**Crystals that contain hafnium: formation energy and mean nearest-neighbour distance**

For 7 crystals that contain hafnium we calculated formation energy and mean nearest-neighbour distance with WC, using GPAW 26.7.0, and collected the results in the table. Unlike the other columns, the mean atomic mass comes from the formula and was not calculated.

| crystal | mean atomic mass (u) | formation energy (eV/atom) | mean nearest-neighbour distance (Å) |
|---|---|---|---|
| HfW3C2 (P6_3/mmc) | 126 | 0.09 | 2.2757 |
| HfWB (P3m1) | 124 | −0.23 | 2.2301 |
| HfNiGe (half-Heusler) | 103 | −0.80 | 2.5130 |
| Hf3N4 (Fd-3m) | 84 | −1.69 | 2.1071 |
| HfO2 (rutile) | 70 | −3.51 | 2.0866 |
| HfO2 (I4_1/amd) | 70 | −3.52 | 2.0608 |
| Ca2ZrHfS6 (R3) | 54 | −1.77 | 2.5765 |

The formation energy ranges from −3.52 eV/atom for HfO2 (I4_1/amd) up to 0.09 eV/atom for HfW3C2. In most pairs, the crystal with the higher mean atomic mass also has the higher formation energy. HfO2 (I4_1/amd) and Ca2ZrHfS6 go against this. The mean atomic mass is 70 u for HfO2 (I4_1/amd) and 54 u for Ca2ZrHfS6, while the formation energy is −3.52 eV/atom for HfO2 (I4_1/amd) and −1.77 eV/atom for Ca2ZrHfS6, so HfO2 (I4_1/amd) has the lower formation energy despite its higher mean atomic mass.